This table contains 16 crystals of space group P31m that contain nitrogen together with their density and lattice parameter c. None of the values were taken from elsewhere, since I calculated all of them with PBE in the unnamed plane-wave code.

| crystal | density (g/cm³) | c (Å) |
|---|---|---|
| Al5BN6 | 3.25 | 4.864 |
| B6SbP2N3 | 4.10 | 5.043 |
| Al5GaN6 | 3.69 | 5.063 |
| B6P5N | 3.03 | 5.136 |
| Al5InN6 | 4.05 | 5.148 |
| B6Sb2PN3 | 4.83 | 5.225 |
| MgZn2Si3N6 | 4.13 | 5.293 |
| Ga6PN5 | 5.52 | 5.425 |
| Zr3HfNb2C3N3 | 8.29 | 5.488 |
| ScAl2In3N6 | 5.27 | 5.492 |
| Zr3Hf2NbC3N3 | 9.09 | 5.511 |
| GaIn2B3P3N3 | 4.82 | 5.607 |
| AlIn5N6 | 6.32 | 5.656 |
| Ga6As3PN2 | 5.18 | 6.191 |
| Ga6As3P2N | 4.89 | 6.342 |
| In6As3P2N | 5.30 | 6.856 |

There is a rough trend in the table. The crystals with a larger lattice parameter c usually also have a higher density. For Ga6As3P2N and Zr3HfNb2C3N3, the relation is reversed. The lattice parameter c of Ga6As3P2N is larger (6.342 Å against 5.488 Å), but its density is lower (4.89 g/cm³ against 8.29 g/cm³).

A further exception in my data is GaIn2B3P3N3 compared with Ga6PN5. Although the lattice parameter c of GaIn2B3P3N3 is larger (5.607 Å, against 5.425 Å for Ga6PN5), its density is lower, at 4.82 g/cm³ compared with 5.52 g/cm³. I found the highest density for Zr3Hf2NbC3N3, at 9.09 g/cm³, while the lowest belongs to B6P5N, at 3.03 g/cm³.